# Crystals of space group I4/mmm that contain oxygen: band gap and mean nearest-neighbour distance

The band gap and mean nearest-neighbour distance of 11 crystals of space group I4/mmm that contain oxygen fill the table below. None of these numbers is measured. CP2K computes them all with PBE+D3(BJ). PBE+D3(BJ) tends to give band gaps that are smaller than the measured values.

```
crystal	band gap (eV)	mean nearest-neighbour distance (Å)
Ba8Bi4H2O	0.5	2.975
Ba8As4H2O	0.8	2.842
Ca4Bi2O	0.7	2.699
Ca4Sb2O	0.8	2.661
Bi2TeO2	0.0	2.577
Bi2SO2	0.7	2.506
Sr2CuBr2O2	0.0	2.490
Zn3Pb2P2O2	0.0	2.370
Ca2CuCl2O2	0.0	2.332
La2CuO4	0.0	2.219
CuBi2O4	0.0	2.202
```

Ba8Bi4H2O has the largest mean nearest-neighbour distance in the table, 2.975 Å, while CuBi2O4 has the smallest, 2.202 Å. Where the mean nearest-neighbour distance is larger, the band gap tends to be larger too. Compare Ba8Bi4H2O with Ca4Sb2O. The mean nearest-neighbour distance is larger for Ba8Bi4H2O, 2.975 Å against 2.661 Å, and still the band gap of Ba8Bi4H2O is smaller: 0.5 eV against 0.8 eV. Bi2SO2 and Sr2CuBr2O2 have nearly the same mean nearest-neighbour distance, 2.506 Å and 2.490 Å, but clearly different band gaps, 0.7 eV and 0.0 eV.